**Defect formation energy and maximum shift of a host atom of point defects in crystals that contain hafnium**

This table collects calculated values for 10 point defects in crystals that contain hafnium. The properties shown are defect formation energy and maximum shift of a host atom, and every value comes from SevenNet-0 calculations in SevenNet.

<table>
<tr><th>crystal</th><th>crystal structure</th><th>defect</th><th>defect formation energy (eV)</th><th>max. shift of a host atom (Å)</th></tr>
<tr><td>Zr3HfCN3</td><td>Amm2</td><td>N-on-C antisite, cell of 32 atoms</td><td>-1.37</td><td>0.045</td></tr>
<tr><td>HfNbCN</td><td>P3m1</td><td>C vacancy, cell of 35 atoms</td><td>1.10</td><td>0.091</td></tr>
<tr><td>HfAl3</td><td>I4/mmm</td><td>Hf vacancy, cell of 31 atoms</td><td>0.64</td><td>0.139</td></tr>
<tr><td>SrLi2HfGe2</td><td>P-62m</td><td>Sr vacancy, cell of 35 atoms</td><td>1.59</td><td>0.158</td></tr>
<tr><td>ZrHfGe2O8</td><td>P422</td><td>Ge vacancy, cell of 23 atoms</td><td>10.60</td><td>0.209</td></tr>
<tr><td>Ba3HfTi2O9</td><td>Cm</td><td>Ba vacancy (site 1 of 3), cell of 29 atoms</td><td>8.11</td><td>0.273</td></tr>
<tr><td>ZrHf3O8</td><td>I-42m</td><td>Zr interstitial, cell of 25 atoms</td><td>4.70</td><td>0.439</td></tr>
<tr><td>HfSiSn2O8</td><td>Immm</td><td>Li interstitial, cell of 25 atoms</td><td>2.55</td><td>0.529</td></tr>
<tr><td>Hf4Ni4Si3Pb</td><td>P-43m</td><td>Pb-on-Ni antisite, cell of 24 atoms</td><td>4.03</td><td>0.557</td></tr>
<tr><td>Zr3HfS8</td><td>P1</td><td>F interstitial, cell of 25 atoms</td><td>-2.37</td><td>1.276</td></tr>
</table>

- The defect formation energy spans a range from -2.37 eV for the F interstitial in Zr3HfS8 up to 10.60 eV for the Ge vacancy in ZrHfGe2O8. These are the lowest and highest values in the table.
- Sorting the crystals by defect formation energy does not bring any order into the maximum shift of a host atom. In this table, the two properties are not clearly related.
- It helps to compare groups. Among the 4 crystals that contain oxygen, the defect formation energy averages 6.49 eV, whereas the remaining crystals average 0.60 eV.

For these defects, which are all neutral, the energies are based on exchanging atoms with the pure elements.